Minimum direct gap and volume per atom of crystals of space group P3m1: calculated values

Calculations with optB88-vdW in SIESTA gave the minimum direct gap and volume per atom of 13 crystals of space group P3m1, which the table reports. The mean atomic mass requires no calculation. It is fixed by the formula.

| crystal | minimum direct gap (eV) | mean atomic mass (u) | volume per atom (Å³) |
|---|---|---|---|
| Al2InAs3 | 0.60 | 65.6 | 25.84 |
| Ga3InB2N6 | 0.95 | 35.8 | 10.59 |
| HgPbS2 | 1.11 | 118.0 | 31.53 |
| Si3PbC4 | 1.15 | 42.4 | 12.62 |
| SiPbN2 | 1.23 | 65.8 | 15.66 |
| MgZnO2 | 1.90 | 30.4 | 12.19 |
| LiAlO2 | 1.92 | 16.5 | 10.32 |
| ZrHgCO | 2.01 | 80.0 | 17.53 |
| ZnBeSe2 | 2.25 | 58.1 | 20.47 |
| ZnBeO2 | 2.31 | 26.6 | 9.52 |
| Si3SnC4 | 2.66 | 31.4 | 12.15 |
| ScAlN2 | 3.13 | 25.0 | 12.60 |
| ZnBeS2 | 3.28 | 34.6 | 17.38 |

Across the table, the volume per atom mostly increases with the mean atomic mass. The tendency does not hold for Ga3InB2N6 compared with ScAlN2. Although the mean atomic mass of Ga3InB2N6 is higher, at 35.8 u against 25.0 u, its volume per atom of 10.59 Å³ is smaller than the 12.60 Å³ of ScAlN2. The mean atomic mass of Al2InAs3, 65.6 u, is close to that of SiPbN2, 65.8 u. Their volumes per atom differ clearly: 25.84 Å³ against 15.66 Å³.